Below are 7 point defects in crystals that contain selenium with their outward shift of the neighbours and defect formation energy. All values were calculated in SIESTA at the PBE+D3(BJ) level.

| crystal | crystal structure | defect | mean outward shift of neighbours (Å) | defect formation energy (eV) |
|---|---|---|---|---|
| Mg3HgSeS3 | Pm | Se vacancy, cell of 31 atoms | −0.2 | 1.734 |
| Bi3SbTe4Se2 | R3m | Se vacancy (site 1 of 2), cell of 29 atoms | −0.2 | 1.787 |
| Zn6SeS5 | P3m1 | Zn vacancy (site 4 of 6), cell of 35 atoms | −0.1 | 4.073 |
| Sn2Se3S | P3m1 | S-on-Sn antisite (next to 6 Se), cell of 24 atoms | −0.1 | 1.707 |
| Hg3Te2Se | P3m1 | Hg-on-Te antisite (site 2 of 2), cell of 24 atoms | 0.0 | 2.380 |
| Zn3SeS2 | C222_1 | Se-on-S antisite (site 2 of 2), cell of 24 atoms | 0.1 | 0.510 |
| GeAsSe | – | Se-on-Ge antisite (site 1 of 2), sheet, cell of 24 atoms | 0.1 | 1.958 |

Range of defect formation energy: from 0.510 eV for the Se-on-S antisite in Zn3SeS2 up to 4.073 eV for the Zn vacancy in Zn6SeS5. No clear trend links the defect formation energy to the outward shift of the neighbours here. Note on defects: neutral, and energies for atoms swapped with the pure elements.